**Table of formation energy, volume per atom and elastic constant C11 for crystals of three elements**

The following table holds calculated values of the formation energy, volume per atom and elastic constant C11 for 16 crystals of three elements. The calculations were done with PET-MAD-S 1.6 in UPET 0.3.1. The mean atomic mass is listed for reference. It follows from the formula and is not a result of the calculations.

```
crystal,structure,mean atomic mass (u),formation energy (eV/atom),volume per atom (Å³),C11 (GPa)
B5P2N3,R3m,15.80,-0.5166,8.10,429.17
Mg3BN3,P4/mmm,17.96,-1.0207,10.69,276.23
ZrHfN2,R3m,74.43,-1.6559,15.02,274.35
Al5PtW2,P4/mmm,87.21,-0.1712,15.12,263.73
AlBP2,P3m1,24.93,-0.2794,15.95,180.72
Mo4Ge3Sn,R3m,90.05,0.3571,17.79,206.45
Ag2AuSb,P-3m1,133.62,0.1598,20.00,94.96
Al2SbP,P4/mmm,51.67,-0.0140,20.04,131.89
Li3AuBr4,I4/mmm,67.18,-1.3531,22.13,71.03
Lu6AuHg,Pm-3,180.92,-0.2380,24.50,135.86
LiHg2Bi,Heusler,154.28,-0.1085,24.87,32.25
MgGeSe2,P3m1,63.72,-0.6804,26.38,55.43
SiGeSn2,P-4m2,84.53,0.0927,28.17,91.44
Ba2MgCl6,P-3m1,56.85,-2.5667,28.98,34.34
ZnCd4Te5,R3m,115.30,-0.5723,33.82,60.35
KTe2Se6,R-3m,85.35,-0.0640,34.48,26.93
```

A tendency can be seen for the elastic constant C11 to be lower where the volume per atom is larger. An exception is seen with ZnCd4Te5 and LiHg2Bi: ZnCd4Te5 has the larger volume per atom (33.82 Å³ against 24.87 Å³), yet its elastic constant C11 (60.35 GPa) is higher than that of LiHg2Bi (32.25 GPa). Another case of this kind is given by Lu6AuHg and Ag2AuSb. The volume per atom of Lu6AuHg is larger, at 24.50 Å³ against 20.00 Å³, but the elastic constant C11 of Lu6AuHg is higher, with 135.86 GPa compared with 94.96 GPa for Ag2AuSb. The highest elastic constant C11 in the table is found for B5P2N3 (429.17 GPa), and the lowest for KTe2Se6 (26.93 GPa). Averaged over the 3 crystals that contain nitrogen, the elastic constant C11 comes to 326.58 GPa. The other crystals give a mean of 106.57 GPa.